**Crystals of space group Cm: calculated formation energy, volume per atom and density**

The following table gives the formation energy, volume per atom and density for 17 crystals of space group Cm. These values come from SevenNet-l3i5 calculations carried out in SevenNet 0.13.0.

| crystal | formation energy (eV/atom) | volume per atom (Å³) | density (g/cm³) |
|---|---|---|---|
| Mg3ZnS4 | -1.264 | 22.41 | 2.47 |
| AlGa5P6 | -0.459 | 20.82 | 3.73 |
| Y2ScNbO7 | -3.244 | 16.28 | 3.97 |
| GaPN2O | -0.850 | 12.10 | 3.97 |
| SiGe2Sn | 0.062 | 25.43 | 4.77 |
| Al2In4P3N3 | -0.189 | 18.67 | 4.81 |
| Ge7C | 0.268 | 20.59 | 5.25 |
| BaSrTi2O6 | -3.118 | 12.94 | 5.35 |
| In3SbAs2 | -0.187 | 31.84 | 5.35 |
| ZnCd5Te3Se3 | -0.535 | 31.96 | 5.40 |
| MgSnO3 | -1.955 | 11.61 | 5.47 |
| Ba2SrTi3O9 | -3.108 | 13.15 | 5.47 |
| BaPb3S2O10 | -1.659 | 17.28 | 5.90 |
| BiSb5As6 | 0.042 | 28.30 | 6.20 |
| La4B2NO4 | -2.301 | 14.56 | 6.80 |
| ZrTiPb2O6 | -2.368 | 14.36 | 7.51 |
| HfPbO3 | -2.433 | 14.64 | 9.84 |

- Values of the formation energy lie between -3.244 eV/atom, for Y2ScNbO7, and 0.268 eV/atom, for Ge7C.
- Where the formation energy is higher, the volume per atom is usually larger too.
- GaPN2O departs from this trend. Its formation energy is higher than that of Y2ScNbO7 (-0.850 eV/atom against -3.244 eV/atom), yet its volume per atom is smaller (12.10 Å³ against 16.28 Å³).
- A second exception is found for Ge7C and ZnCd5Te3Se3. Ge7C has the higher formation energy of the two (0.268 eV/atom against -0.535 eV/atom), yet its volume per atom is smaller than that of ZnCd5Te3Se3 (20.59 Å³ against 31.96 Å³).
- The 9 crystals that contain oxygen have a mean formation energy of -2.337 eV/atom, compared with -0.283 eV/atom for the others.

Calculations of this kind do not show whether all of these crystals can be made, and some exist only on paper.